The table below lists shear modulus, formation energy and bulk modulus for 9 crystals that contain oxygen. All values were calculated at the revPBE level with the unnamed code.

```
crystal	shear modulus (GPa)	formation energy (eV/atom)	bulk modulus (GPa)
ScAlO3 (cubic perovskite)	124.52	-2.646	191
AlBiO3 (cubic perovskite)	109.56	-1.801	179
AlSbO3 (cubic perovskite)	107.36	-1.640	179
BaTaAlPbO6 (F-43m)	86.05	-2.423	157
AlRuO3 (cubic perovskite)	84.41	-0.914	170
TaAlPb2O6 (Fm-3m)	84.13	-2.032	163
Li3Al2GaO6 (C2/m)	82.13	-2.297	128
Li3AlGa2O6 (C2/m)	73.67	-2.050	123
BaBe3O4 (P-62c)	72.99	-2.568	125
```

A higher shear modulus mostly goes with a higher bulk modulus in this set. BaTaAlPbO6 and AlRuO3 do not follow this tendency. BaTaAlPbO6 has the higher shear modulus (86.05 GPa against 84.41 GPa), but its bulk modulus (157 GPa) is lower than that of AlRuO3 (170 GPa). Whether each of these crystals can be synthesised is not shown by calculations of this kind, and some are known only on paper.